The defect formation energy and maximum gap near the Fermi level shown below were computed for 10 point defects in crystals that contain aluminium using r2SCAN in GPAW.

\begin{tabular}{lrrrr}
\hline
crystal & crystal structure & defect & defect formation energy (eV) & max. gap near the Fermi level (eV) \\
\hline
AlGaInAs3 & Imm2 & Li interstitial, cell of 31 atoms & 0.4 & 1.01 \\
AlGa2As3 & Cmc2\_1 & Ga-on-Al antisite, cell of 24 atoms & 0.4 & 1.23 \\
Al4As3P & Pmm2 & P-on-As antisite (site 1 of 2), cell of 32 atoms & -0.2 & 1.69 \\
AlIn5N6 & P3m1 & Al-on-In antisite (site 4 of 5), cell of 36 atoms & -2.8 & 0.32 \\
AlF3 & R-3c & F vacancy, cell of 31 atoms & 2.1 & 5.40 \\
Al4TeSeS2 & – & S vacancy (site 2 of 2), sheet, cell of 31 atoms & 3.5 & 1.28 \\
AlAs & wurtzite & H interstitial, cell of 37 atoms & 2.0 & 2.08 \\
AlIn6As6P & Cm & In vacancy (site 5 of 6), cell of 27 atoms & 4.0 & 0.54 \\
InAlSb2 & P-4m2 & Al-on-Sb antisite, cell of 32 atoms & 2.4 & 0.66 \\
Al4GaSb5 & Imm2 & Sb-on-Al antisite (site 1 of 2), cell of 30 atoms & 2.1 & 0.62 \\
\hline
\end{tabular}

At one end of the range stands the F vacancy in AlF3, with a maximum gap near the Fermi level of 5.40 eV, and at the other the Al-on-In antisite in AlIn5N6, with 0.32 eV. The maximum gap near the Fermi level does not follow the defect formation energy in any recognizable way across these crystals. The 4 crystals that contain indium have a mean maximum gap near the Fermi level of 0.63 eV, compared with 2.05 eV for the rest. All defects are taken to be neutral, with energies given for exchange of atoms with the pure elements.